Below are 8 crystals of space group C2/m with their maximum atomic spin moment, volume per atom and density. I computed every value in VASP at the PBEsol level.

\begin{tabular}{lrrr}
\hline
crystal & max. spin moment of an atom (μB) & volume per atom (Å³) & density (g/cm³) \\
\hline
MnIr & 2.58 & 13.0 & 15.8 \\
MnCo3Ni2Pt2 & 3.10 & 12.0 & 12.8 \\
LiFeS2O8 & 4.03 & 11.4 & 3.1 \\
Mn2SeS & 4.04 & 17.2 & 5.3 \\
Ni7Pd & 0.67 & 11.0 & 9.8 \\
Ti2NbMoO8 & 1.11 & 10.9 & 5.3 \\
Ni2CuO3 & 1.21 & 8.9 & 7.1 \\
Mn3CoNi2Pt2 & 3.18 & 12.5 & 12.1 \\
\hline
\end{tabular}

The volume per atom is largest for Mn2SeS, at 17.2 Å³, and smallest for Ni2CuO3, at 8.9 Å³. Crystals with a larger volume per atom mostly have a larger maximum atomic spin moment as well. Against this tendency, the maximum atomic spin moment of MnIr (2.58 μB) is smaller than that of LiFeS2O8 (4.03 μB), although MnIr has a larger volume per atom (13.0 Å³ against 11.4 Å³). The mean volume per atom comes to 13.7 Å³ over the 4 crystals that contain manganese, and to 10.6 Å³ over all others.